**Crystals that contain gold and their minimum direct gaps**

We have now calculated the minimum direct gaps for 6 crystals that contain gold, using TPSS in Quantum ESPRESSO 7.5, and the results are collected in the table. For the geometry, we relied on structures relaxed earlier with r2SCAN. The mean atomic mass is not a calculated result. It follows directly from the formula.

| crystal | minimum direct gap (eV) | mean atomic mass (u) |
|---|---|---|
| Au2S (Pn-3m) | 2.13 | 142.00 |
| CsAu2Cl3 (Cmcm) | 2.02 | 105.53 |
| RbAuH2S2 (Pm) | 1.42 | 58.10 |
| NaAuH2S2 (Pm) | 1.29 | 47.68 |
| LiAuH2S2 (Pm) | 0.87 | 45.01 |
| AuBS2 (P3m1) | 0.86 | 67.97 |

On the whole, the minimum direct gap follows the mean atomic mass upward, although some crystals may not fit the trend. Compare AuBS2 with NaAuH2S2. The mean atomic mass is higher for AuBS2 (67.97 u against 47.68 u), but the minimum direct gap of AuBS2 is smaller (0.86 eV against 1.29 eV). The minimum direct gap ranges from 0.86 eV for AuBS2 up to 2.13 eV for Au2S. The mean minimum direct gap is 1.19 eV among the 3 crystals that contain hydrogen and 1.67 eV among those that don't.

Not every crystal in this list is known to be makeable, and calculations like these cannot tell us. Some exist only on paper.